This table collects calculated work function and density of states near the Fermi level for 9 films with (10-10) faces, obtained with PBE in CP2K. The crystal structures had been relaxed beforehand with a different method, PBEsol.

| crystal | crystal structure | film | work function (eV) | DOS within 0.2 eV of the Fermi level (states/eV per atom) |
|---|---|---|---|---|
| AlNi(10-10) | R-3m | 6.2 Å | 4.4 | 0.612 |
| NiS(10-10) | NiAs type | 11.8 Å | 5.2 | 0.676 |
| PtTe(10-10) | NiAs type | 18.3 Å | 4.6 | 0.535 |
| NiRu(10-10) | R-3m | 5.2 Å | 4.7 | 1.871 |
| HfTa2C3(10-10) | P-3m1 | 11.0 Å | 4.6 | 0.290 |
| TaN(10-10) | P-62m | 16.5 Å | 4.4 | 0.234 |
| LiC6(10-10) | P6/mmm | 7.5 Å | 5.6 | 0.322 |
| ZrTi(10-10) | P-3m1 | 7.9 Å | 3.8 | 1.458 |
| TiNbC2(10-10) | R-3m | 5.4 Å | 4.1 | 0.603 |

No clear trend links the work function to the density of states near the Fermi level here. The density of states near the Fermi level ranges from 0.234 states/eV per atom for TaN(10-10) to 1.871 states/eV per atom for NiRu(10-10).